The table below lists the effective electron mass and lattice parameter a of 8 crystals of space group P3m1, calculated with LDA in GPAW 26.7.0. Unlike the other columns, the mean atomic mass is derived from the formula alone and was not calculated.

```
crystal     electron mass (mₑ)  mean atomic mass (u)  a (Å)
GaB2As2P                 0.322                  45.4  3.504
Al2AsP                   0.315                  40.0  3.906
CaZn2O3                  0.232                  36.5  3.303
Zn3BeS4                  0.211                  41.7  3.652
LiInS2                   0.162                  46.5  3.935
CdZnS2                   0.139                  60.5  3.880
Ga4TeSe2S                0.106                  74.6  3.766
MgZnCd2Te4               0.097                 103.1  4.424
```

A higher mean atomic mass mostly goes together with a smaller effective electron mass in this table. One departure from the trend concerns GaB2As2P and CaZn2O3. With a mean atomic mass of 45.4 u, GaB2As2P lies above CaZn2O3 at 36.5 u, but its effective electron mass, 0.322 mₑ, is larger than that of CaZn2O3, 0.232 mₑ.

For the 4 crystals that contain sulfur, the effective electron mass averages 0.154 mₑ. The corresponding figure for the other crystals is 0.241 mₑ. The largest effective electron mass in the table belongs to GaB2As2P (0.322 mₑ), the smallest to MgZnCd2Te4 (0.097 mₑ).

Calculations of this kind do not establish whether all of these crystals can be synthesised, and some of them exist only on paper.